**Density, volume per atom and formation energy: values for crystals of space group Amm2 that contain selenium**

The following entries cover 11 crystals of space group Amm2 that contain selenium. Their density, volume per atom and formation energy are calculated values, obtained with PBEsol in VASP.

| crystal | density (g/cm³) | volume per atom (Å³) | formation energy (eV/atom) |
|---|---|---|---|
| Sc3InSe2O4 | 5.25 | 14.926 | −2.4736 |
| Cs2Y2Hg2SeS5 | 5.29 | 28.361 | −1.3257 |
| KYHf2Se6 | 5.73 | 27.762 | −1.2524 |
| SrHf2PbSe6 | 7.13 | 26.224 | −1.2006 |
| Zn4SeS3 | 4.53 | 20.000 | −0.7687 |
| ZnCd3Se4 | 5.59 | 26.693 | −0.5708 |
| Sn2Pb6Te5Se3 | 7.90 | 30.945 | −0.4035 |
| CdPb3Te3Se | 7.88 | 31.479 | −0.3625 |
| Zn2Cu4GeSnSe8 | 5.67 | 22.103 | −0.3473 |
| Ge3Sn3TeSe3S2 | 5.77 | 24.063 | −0.2760 |
| CdHg3TeSeS2 | 7.20 | 28.394 | −0.2335 |

There is a general tendency for the density to be higher in crystals with a larger volume per atom. One exception is Cs2Y2Hg2SeS5: its volume per atom of 28.361 Å³ is larger than the 24.063 Å³ of Ge3Sn3TeSe3S2, but its density, 5.29 g/cm³, is lower than that of Ge3Sn3TeSe3S2, 5.77 g/cm³. Density is the mean atomic mass divided by the volume per atom. With mass in u and volume in Å³, multiplying the quotient by 1.6605 gives the density in g/cm³. Splitting the table gives a mean volume per atom of 29.549 Å³ for the 3 crystals that contain lead and of 24.038 Å³ for all others.